The table lists the density of states near the Fermi level and work function of 8 films that contain osmium, which we calculate with PBEsol in Quantum ESPRESSO.

```
crystal         crystal structure    film  DOS within 0.2 eV of the Fermi level (states/eV per atom)  work function (eV)
Cd3Os4Si3(100)               C2/m  14.0 Å                                                      0.755                3.90
TiOs(110)               CsCl type  13.0 Å                                                      0.604                4.75
ZrOs2(10-10)             P6_3/mmc  13.4 Å                                                      1.135                4.02
OsB2(100)                    Pmmn   7.2 Å                                                      0.320                5.22
OsO2(001)                  rutile   6.4 Å                                                      0.513                4.15
Ba2LiOsO6(110)              Fm-3m   8.6 Å                                                      0.482                4.20
LiOsO3(11-20)                 R3c  10.1 Å                                                      0.455                5.30
BeOs2Si(110)              Heusler   8.1 Å                                                      0.732                5.07
```

Where the work function is larger, the density of states near the Fermi level is usually lower. One exception involves BeOs2Si(110) and OsO2(001). The work function of BeOs2Si(110) is larger (5.07 eV against 4.15 eV), but its density of states near the Fermi level is higher (0.732 states/eV per atom against 0.513 states/eV per atom).